For this table we calculated the surface energy and mean nearest-neighbour distance of 10 films with (001) faces, using MACE-MPA-0 as implemented in MACE 0.3.16.

| crystal | crystal structure | film | surface energy (J/m²) | mean nearest-neighbour distance (Å) |
|---|---|---|---|---|
| Ni3Bi4(001) | C2/m | 10.9 Å | 0.3 | 2.636 |
| RhTe2(001) | Pa-3 | 9.6 Å | 0.5 | 2.639 |
| LaSb(001) | rock salt | 12.9 Å | 0.5 | 3.227 |
| ScP(001) | rock salt | 8.0 Å | 0.9 | 2.614 |
| PtSi(001) | Pnma | 11.9 Å | 1.4 | 2.434 |
| NbC(001) | rock salt | 9.0 Å | 1.6 | 2.178 |
| RuSi(001) | P2_13 | 9.4 Å | 2.0 | 2.441 |
| Ni2Cu3(001) | C2/m | 5.3 Å | 2.2 | 2.423 |
| AlMoB(001) | Cmcm | 6.2 Å | 2.6 | 2.120 |
| Mn2Fe3(001) | C2/m | 13.3 Å | 2.7 | 2.432 |

At the upper end of the surface energy range is Mn2Fe3(001), with 2.7 J/m². At the lower end is Ni3Bi4(001), with 0.3 J/m². As a rule of thumb for this set, the higher the surface energy, the smaller the mean nearest-neighbour distance, with some exceptions. One exception is Mn2Fe3(001). Its surface energy is higher than that of NbC(001) (2.7 J/m² against 1.6 J/m²), yet its mean nearest-neighbour distance is larger (2.432 Å against 2.178 Å).